### Calculated electron affinity and ionisation energy for films with (100) faces that contain sulfur

The table lists electron affinity and ionisation energy for 9 films with (100) faces that contain sulfur, calculated with r2SCAN in VASP 6.6.1. The crystal structures used here had been relaxed beforehand with PBEsol.

| crystal | crystal structure | film | electron affinity (eV) | ionisation energy (eV) |
|---|---|---|---|---|
| Sn5S2O8(100) | – | 12 Å, S at the surface | 6.2 | 6.4 |
| VBS4(100) | I-4 | 10.1 Å | 5.3 | 5.4 |
| PdSeS(100) | Pca2_1 | 8.7 Å | 4.7 | 4.9 |
| CoSbS(100) | Pmn2_1 | 3.6 Å | 4.6 | 4.9 |
| Sn7Se5S2(100) | C2/m | 8.4 Å | 4.6 | 4.6 |
| Hf2Ti2SO7(100) | – | 8 Å, S at the surface | 4.4 | 7.6 |
| Ag2GeS3(100) | Cmc2_1 | 11.7 Å | 4.3 | 5.8 |
| Sn2SeS(100) | Pmn2_1 | 8.2 Å | 4.1 | 5.3 |
| Cd5SeS4(100) | Imm2 | 6.2 Å | 3.9 | 6.0 |

The highest ionisation energy in the table belongs to Hf2Ti2SO7(100) (7.6 eV), the lowest to Sn7Se5S2(100) (4.6 eV). Within this set, there is no evident tendency linking ionisation energy with electron affinity. The mean ionisation energy is 5.2 eV for the 4 crystals that contain selenium and 6.0 eV for all other entries.